## Surface energy and work function computed for a set of films that contain nickel

We calculated the surface energy and work function of 13 films that contain nickel with PBE. The runs were done in SIESTA. The table below collects the results.

| crystal | crystal structure | film | surface energy (J/m²) | work function (eV) |
|---|---|---|---|---|
| Ni3S2(0001) | R32 | 4.8 Å | 1.33 | 5.16 |
| VNi4Mo(100) | C2/m | 4.2 Å | 2.40 | 4.54 |
| NiCu4(001) | C2/m | 10.9 Å | 1.90 | 4.33 |
| CoNi2Si6(100) | Immm | 3.8 Å | 1.48 | 4.43 |
| SrNi2As2(100) | I4/mmm | 6.2 Å | 1.04 | 3.52 |
| FeNi(11-20) | WC type | 6.2 Å | 2.59 | 3.70 |
| Fe4Ni(110) | I4/m | 4.5 Å | 2.97 | 3.54 |
| Al3NiPt(11-20) | P3m1 | 8.3 Å | 1.62 | 4.48 |
| NiRuGe2(100) | P2_1 | 4.8 Å | 1.43 | 4.36 |
| HfNi2Sb(10-10) | P6_3/mmc | 11.0 Å | 2.20 | 3.35 |
| NiPd(10-10) | R-3m | 4.7 Å | 1.83 | 4.77 |
| Co3NiCu(010) | Imm2 | 5.3 Å | 2.52 | 4.48 |
| SrCoNiAs2(100) | I-4m2 | 4.0 Å | 0.88 | 4.41 |

Fe4Ni(110) has the highest surface energy in the table, at 2.97 J/m². SrCoNiAs2(100) has the lowest, at 0.88 J/m². The table gives no clear link between the surface energy and the work function.